Using VASP at the optB86b-vdW level, we calculated the density of states near the Fermi level and work function of 9 films that contain aluminium. The results are tabulated below. All structures were first relaxed with PBE and then used unchanged in the calculations.

| crystal | crystal structure | film | DOS within 0.2 eV of the Fermi level (states/eV per atom) | work function (eV) |
|---|---|---|---|---|
| AlWN2(11-20) | P3m1 | 9.0 Å | 0.3 | 3.895 |
| Al3Pt2(0001) | P-3m1 | 5.2 Å | 0.3 | 4.552 |
| Al6Co(001) | – | 13 Å, Al at the surface | 0.4 | 4.156 |
| ScAlAs2(11-20) | R-3m | 5.7 Å | 0.5 | 4.291 |
| AlRh(110) | CsCl type | 4.2 Å | 0.6 | 4.963 |
| Ba5LaAl4Si4(010) | – | 10 Å, La at the surface | 0.7 | 3.171 |
| Ba3Al2Si2(010) | – | 10 Å, Ba at the surface | 0.7 | 2.940 |
| ZrAl(11-20) | WC type | 9.2 Å | 0.8 | 3.298 |
| AlFe(110) | CsCl type | 8.2 Å | 1.0 | 4.698 |

Sorting by density of states near the Fermi level does not bring the work function into any recognisable order.